Computed formation energy and volume per atom for crystals that contain palladium

Computed with r2SCAN-L (VASP): formation energy and volume per atom for 15 crystals that contain palladium.

| crystal | structure | formation energy (eV/atom) | volume per atom (Å³) |
|---|---|---|---|
| GaAuPd2Sn | P3m1 | -0.27 | 18.86 |
| AgAuPd2Sn | P3m1 | -0.18 | 19.40 |
| PdTe | wurtzite | -0.12 | 26.73 |
| NiCuPdSn | Pmmm | -0.18 | 14.49 |
| Ni2Pd2SiGe | P4mm | -0.49 | 13.29 |
| Ta3Pd | Pm-3n | -0.12 | 17.43 |
| NiPdSi2 | Pmc2_1 | -0.39 | 13.54 |
| AuPd3 | Cmmm | -0.04 | 15.96 |
| PdTe | zinc blende | -0.12 | 27.43 |
| PdTe | NiAs type | -0.32 | 22.11 |
| AuPd2SnSb | P3m1 | -0.25 | 20.30 |
| Co6PdRu | Pmm2 | 0.14 | 11.85 |
| Co6NiPd | Pmm2 | 0.04 | 11.33 |
| PdTe | rock salt | -0.26 | 21.94 |
| Pd4SiGe | P4/mmm | -0.46 | 16.25 |

At 27.43 Å³, the volume per atom of PdTe (zinc blende) is the largest here. The volume per atom of Co6NiPd, 11.33 Å³, is the smallest. There is no clear relation between the volume per atom and the formation energy in this table. The volume per atom averages 24.55 Å³ over the 4 crystals that contain tellurium and 15.70 Å³ over the rest.